**Crystals that contain oxygen: formation energy, effective electron mass, minimum direct gap and volume per atom**

The table below lists the formation energy, effective electron mass, minimum direct gap and volume per atom of 15 crystals that contain oxygen, calculated with PBE in CP2K.

```
crystal	structure	formation energy (eV/atom)	electron mass (mₑ)	minimum direct gap (eV)	volume per atom (Å³)
AgBiO2	C2/c	-0.6586	0.47	1.45	16.62
TiSn3O8	P2	-1.8049	0.29	1.85	12.09
K2NbSbO6	Fm-3m	-1.8853	0.32	1.42	13.29
MgGaInO4	R3m	-1.9169	0.23	1.91	12.30
WMoO6	P4/n	-2.0358	0.24	0.48	13.97
ScZnInO4	R3m	-2.1690	0.25	1.70	13.14
HfGeO4	I-4m2	-2.4664	0.53	2.89	12.65
Ca2TiSnO6	Amm2	-2.5222	0.90	2.96	13.16
SrHfTiPbO6	Pmmm	-2.8612	0.78	2.32	13.30
Y3GaO6	R3	-3.0396	0.46	4.11	13.45
LaLuO3	cubic perovskite	-3.0826	0.51	1.39	15.35
BaCa2Ti3O9	Cmmm	-3.0884	0.57	2.01	12.25
Hf2TiSiO8	I-4m2	-3.1952	1.70	3.59	11.58
BaCaHf2O6	Fm-3m	-3.3687	0.49	3.62	14.23
ZrHfO4	P-4m2	-3.4868	0.88	4.39	11.39
```

Of all the crystals here, AgBiO2 has the highest formation energy (-0.6586 eV/atom), while ZrHfO4 has the lowest (-3.4868 eV/atom). The formation energy and the minimum direct gap mostly move in opposite directions here: when the formation energy is higher, the minimum direct gap tends to be smaller. Compare MgGaInO4 and LaLuO3: the formation energy is higher for MgGaInO4 (-1.9169 eV/atom, against -3.0826 eV/atom), but the minimum direct gap is larger (1.91 eV, against 1.39 eV). The formation energy is almost the same for Y3GaO6 and LaLuO3, -3.0396 eV/atom and -3.0826 eV/atom, while the minimum direct gap differs clearly, 4.11 eV against 1.39 eV.